## Density of states near the Fermi level and work function across a set of films with (010) faces that contain carbon

The table lists density of states near the Fermi level and work function for 7 films with (010) faces that contain carbon. All values were calculated with r2SCAN in the unnamed plane-wave code. The structures used here come from a prior relaxation with PBEsol.

```
crystal        crystal structure                     film  DOS within 0.2 eV of the Fermi level (states/eV per atom)  work function (eV)
TaWMo3C5(010)                  –  14 Å, Ta at the surface                                                       0.21                 4.5
WMo4C5(010)                    –  14 Å, Mo at the surface                                                       0.31                 4.2
Ti2CN(010)                  C2/m                    4.5 Å                                                       0.35                 3.7
TaNbC2(010)                 C2/m                    7.9 Å                                                       0.45                 3.8
Zr4CN3(010)                 C2/m                    8.0 Å                                                       0.54                 3.7
Nb2Cr2CN(010)             P2_1/m                    9.1 Å                                                       0.63                 3.9
Hf2V2CN3(010)               C2/m                    4.6 Å                                                       0.68                 3.6
```

Sorting by work function gives a rough picture of the density of states near the Fermi level. Crystals with a larger work function mostly have a lower density of states near the Fermi level. Compare Nb2Cr2CN(010) with Ti2CN(010). The work function is 3.9 eV for Nb2Cr2CN(010) and 3.7 eV for Ti2CN(010), so it is larger for Nb2Cr2CN(010). The density of states near the Fermi level is 0.63 states/eV per atom for Nb2Cr2CN(010) and 0.35 states/eV per atom for Ti2CN(010), which is higher for Nb2Cr2CN(010). Of the crystals in the table, 4 contain nitrogen. Their mean work function is 3.7 eV. For the rest the mean is 4.2 eV. The work function is largest for TaWMo3C5(010) (4.5 eV) and smallest for Hf2V2CN3(010) (3.6 eV).